VASP 6.6.1 was used to compute the band gaps of 8 crystals of space group R3m with LAK. The table collects the results. The atom positions and cell shapes come from an earlier relaxation with PBEsol. The mean atomic mass is not a calculated result. It follows directly from each formula.

| crystal | band gap (eV) | mean atomic mass (u) |
|---|---|---|
| Al3In2As2P3 | 2.1 | 55.3 |
| Si4SnC5 | 1.8 | 29.1 |
| VTlGeC | 0.6 | 85.0 |
| GeTe | 0.2 | 100.1 |
| Cs2WI3Br3 | 0.0 | 118.9 |
| GaIn4Sb2P3 | 0.0 | 86.5 |
| In2SbAs | 0.0 | 106.6 |
| AgAu4PdSn2 | 0.0 | 154.9 |

In most cases, the crystal with the higher mean atomic mass has the smaller band gap. Not every crystal fits. Al3In2As2P3 has a higher mean atomic mass than Si4SnC5, 55.3 u against 29.1 u. Yet its band gap is larger, 2.1 eV against 1.8 eV.